**Results for sheets that contain selenium: band gap and mean nearest-neighbour distance**

This table collects 9 sheets that contain selenium. Their band gap and mean nearest-neighbour distance were calculated with VASP at the rSCAN level.

```
crystal,band gap (eV),mean nearest-neighbour distance (Å)
GaSe,2.379,2.4576
InSbTe2Se,0.449,2.9043
GeSe,2.570,2.5385
SnSe,2.503,2.7162
SbAsTe2Se,0.711,2.8631
SnSe2,1.117,2.7169
MoSe2,1.529,2.5300
PbSe,2.299,2.7935
In3BiTe3Se3,0.438,2.7775
```

There is a general trend in the table for the band gap to be smaller where the mean nearest-neighbour distance is larger. The trend does not hold for GeSe and GaSe. GeSe has a larger mean nearest-neighbour distance than GaSe (2.5385 Å and 2.4576 Å). Its band gap of 2.570 eV is still larger than the 2.379 eV of GaSe. The same happens with SnSe and MoSe2. Although SnSe has a larger mean nearest-neighbour distance than MoSe2 (2.7162 Å versus 2.5300 Å), its band gap of 2.503 eV is larger than that of MoSe2, which is 1.529 eV.